# Crystals of space group P2_1/m that contain molybdenum: formation energy, density of states near the Fermi level, density and mean nearest-neighbour distance

What follows is a table of formation energy, density of states near the Fermi level, density and mean nearest-neighbour distance for 10 crystals of space group P2_1/m that contain molybdenum, all of it calculated with PBEsol in VASP.

\begin{tabular}{lrrrr}
\hline
crystal & formation energy (eV/atom) & DOS within 0.2 eV of the Fermi level (states/eV per atom) & density (g/cm³) & mean nearest-neighbour distance (Å) \\
\hline
Mo2SbS2 & -0.62 & 0.3 & 6.800 & 2.4431 \\
TiMoSi2 & -0.59 & 0.6 & 5.852 & 2.5071 \\
WMo & -0.01 & 0.5 & 14.948 & 2.7174 \\
WMo3 & 0.35 & 0.9 & 12.420 & 2.6234 \\
HfMoS3 & -1.24 & 0.3 & 7.089 & 2.4491 \\
AgMo & 0.38 & 0.5 & 10.584 & 2.6295 \\
MoGeS3 & -0.54 & 0.2 & 4.881 & 2.3931 \\
TiMoS3 & -1.20 & 0.3 & 4.932 & 2.3820 \\
NbMo3 & 0.27 & 0.8 & 9.771 & 2.6180 \\
RuMo3 & 0.23 & 0.9 & 10.743 & 2.6424 \\
\hline
\end{tabular}

Crystals with a larger mean nearest-neighbour distance mostly turn out to have a higher density of states near the Fermi level as well. The rule does not hold for WMo compared with WMo3. Its mean nearest-neighbour distance is larger (2.7174 Å versus 2.6234 Å), but its density of states near the Fermi level is lower (0.5 states/eV per atom versus 0.9 states/eV per atom). Splitting the table in two, I get a mean density of states near the Fermi level of 0.3 states/eV per atom for the 4 crystals that contain sulfur and of 0.7 states/eV per atom for the rest.